Calculated ionisation energy, electron affinity and minimum direct gap of films that contain gallium

The table below lists the ionisation energy, electron affinity and minimum direct gap of 11 films that contain gallium, all of which were calculated with PBE in CP2K. The structures used here were not relaxed in the present calculations but had previously been relaxed with LDA.

<table>
<tr><th>crystal</th><th>crystal structure</th><th>film</th><th>ionisation energy (eV)</th><th>electron affinity (eV)</th><th>minimum direct gap (eV)</th></tr>
<tr><td>Ga2GeTe(11-20)</td><td>R3m</td><td>8.3 Å</td><td>4.58</td><td>4.02</td><td>0.820</td></tr>
<tr><td>ScGaN2(11-20)</td><td>R-3m</td><td>7.7 Å</td><td>3.89</td><td>3.08</td><td>0.856</td></tr>
<tr><td>Ga2In2As3P(11-20)</td><td>R3m</td><td>10.2 Å</td><td>4.92</td><td>4.11</td><td>1.020</td></tr>
<tr><td>GaAlSb2(11-20)</td><td>R3m</td><td>8.6 Å</td><td>4.62</td><td>3.99</td><td>1.040</td></tr>
<tr><td>AgGaS2(110)</td><td>I-42d</td><td>7.9 Å</td><td>5.86</td><td>4.05</td><td>1.829</td></tr>
<tr><td>GaCuSe2(110)</td><td>I-42d</td><td>3.9 Å</td><td>5.50</td><td>3.57</td><td>1.927</td></tr>
<tr><td>GaAlP2(11-20)</td><td>P3m1</td><td>9.6 Å</td><td>5.73</td><td>4.03</td><td>1.965</td></tr>
<tr><td>Ga2AsP(11-20)</td><td>R3m</td><td>3.9 Å</td><td>5.42</td><td>3.73</td><td>1.982</td></tr>
<tr><td>Al2Ga3As2P3(11-20)</td><td>R3m</td><td>3.9 Å</td><td>5.71</td><td>3.84</td><td>2.063</td></tr>
<tr><td>Ga2S3(110)</td><td>Imm2</td><td>13.7 Å</td><td>6.40</td><td>4.09</td><td>2.442</td></tr>
<tr><td>RbGaF4(100)</td><td>I-4m2</td><td>3.7 Å</td><td>7.61</td><td>2.97</td><td>4.811</td></tr>
</table>

The minimum direct gap spans a range from 0.820 eV for Ga2GeTe(11-20) up to 4.811 eV for RbGaF4(100). As a rule, though not without exceptions, the crystals with a higher ionisation energy are also those with a larger minimum direct gap. One pair that departs from this trend is AgGaS2(110) and Ga2AsP(11-20). Although the ionisation energy of AgGaS2(110) is higher (5.86 eV compared with 5.42 eV), its minimum direct gap of 1.829 eV is smaller than the 1.982 eV found for Ga2AsP(11-20).